For 8 films with (110) faces that contain oxygen, the mean nearest-neighbour distance and band gap were calculated with LDA using Quantum ESPRESSO and are given below.

| crystal | crystal structure | film | mean nearest-neighbour distance (Å) | band gap (eV) |
|---|---|---|---|---|
| LiInO(110) | P4/mmm | 6.2 Å | 2.07 | 0.000 |
| NiO(110) | – | 9 Å, Ni at the surface | 1.95 | 0.000 |
| CdNi2O3(110) | – | 9 Å, Cd at the surface | 1.95 | 0.000 |
| Cu3AgO2(110) | Cmce | 8.7 Å | 1.88 | 0.263 |
| In2Si2O7(110) | C2/m | 5.1 Å | 1.71 | 2.221 |
| Si4SeO7(110) | – | 12 Å, Se at the surface | 1.65 | 2.439 |
| SiO2(110) | – | 12 Å, O at the surface | 1.59 | 3.825 |
| NbBO4(110) | I4_1/amd | 4.4 Å | 1.57 | 2.494 |

Among these crystals, the mean nearest-neighbour distance of LiInO(110) is largest, at 2.07 Å. That of NbBO4(110) is smallest, at 1.57 Å. Crystals with a larger band gap tend to have a smaller mean nearest-neighbour distance. The trend does not hold for SiO2(110) and NbBO4(110). Although the band gap of SiO2(110) is larger (3.825 eV versus 2.494 eV), its mean nearest-neighbour distance, 1.59 Å, is larger than that of NbBO4(110), 1.57 Å.